## Films with (110) faces and their calculated work function and mean nearest-neighbour distance

PBEsol calculations with GPAW 26.7.0 were performed for 14 films with (110) faces, and the resulting work function and mean nearest-neighbour distance are given in the table.

| crystal | crystal structure | film | work function (eV) | mean nearest-neighbour distance (Å) |
|---|---|---|---|---|
| Ta2NbC3(110) | – | 9 Å, Nb at the surface | 3.908 | 2.1545 |
| CoSi2(110) | fluorite | 7.5 Å | 5.029 | 2.2946 |
| In5As3N2(110) | – | 11 Å, N at the surface | 4.599 | 2.3650 |
| TiNbCu4(110) | Amm2 | 3.8 Å | 3.905 | 2.4444 |
| NiCu(110) | P4/mmm | 14.0 Å | 4.993 | 2.4505 |
| TiTaSi4(110) | C2/m | 10.2 Å | 3.709 | 2.4779 |
| ScS(110) | – | 9 Å, Sc at the surface | 3.108 | 2.5106 |
| WSiGe(110) | I4mm | 4.6 Å | 4.562 | 2.5303 |
| TaAs(110) | I4_1md | 7.3 Å | 4.318 | 2.5330 |
| WSi2(110) | I4/mmm | 13.6 Å | 4.412 | 2.5435 |
| TaAlOs2(110) | Heusler | 4.4 Å | 4.723 | 2.5440 |
| LiGa2Ir(110) | – | 8 Å, Li at the surface | 4.107 | 2.5639 |
| NbMo(110) | CsCl type | 9.0 Å | 4.509 | 2.6994 |
| YRh(110) | CsCl type | 9.6 Å | 3.629 | 2.8393 |

For the crystals considered here, work function and mean nearest-neighbour distance vary largely independently of each other.